## Worked example: electron affinity, ionisation energy and band gap of films with (010) faces

For this exercise we take 15 films with (010) faces and tabulate their electron affinity, ionisation energy and band gap, values that were calculated with HSE06@PBE using GPAW. Before these calculations, the structures were relaxed with PBE, a different method.

```
crystal,crystal structure,film,electron affinity (eV),ionisation energy (eV),band gap (eV)
GeSnO4(010),P2_1/c,7.0 Å,6.20,9.4,3.174
LuTaO4(010),C2/c,5.4 Å,2.78,8.4,5.652
NbBiO4(010),P2/c,11.5 Å,3.75,7.8,4.104
Si2N2O(010),Cmc2_1,5.5 Å,3.28,7.3,4.020
ZnCdHgS3(010),Cm,4.1 Å,3.75,6.6,2.859
Ga2InN3(010),Imm2,20.0 Å,4.97,6.6,1.635
MgSiN2(010),Pna2_1,9.7 Å,2.25,6.4,4.169
Al2GaInP4(010),Cm,6.0 Å,4.69,6.0,1.258
Al5GaAs4P2(010),Cm,18.0 Å,4.05,5.7,1.651
Zn3Te2S(010),Cm,18.9 Å,3.71,5.6,1.921
RbAlO2(010),Pna2_1,4.0 Å,1.73,5.5,3.767
AlGaInAs3(010),Cm,6.2 Å,4.41,5.5,1.070
AlGa3InAs5(010),Cm,8.3 Å,3.71,5.4,1.702
Ge5Te4S(010),Cm,8.3 Å,3.81,5.1,1.247
Si2Ge3Sn(010),Imm2,"18.4 Å, H-capped",3.51,4.5,0.952
```

As a rule, though not without exceptions, a larger band gap goes together with a higher ionisation energy in this table. One exception is RbAlO2(010) compared with Ga2InN3(010). Its band gap of 3.767 eV exceeds the 1.635 eV of Ga2InN3(010), while its ionisation energy of 5.5 eV is lower than the 6.6 eV of Ga2InN3(010).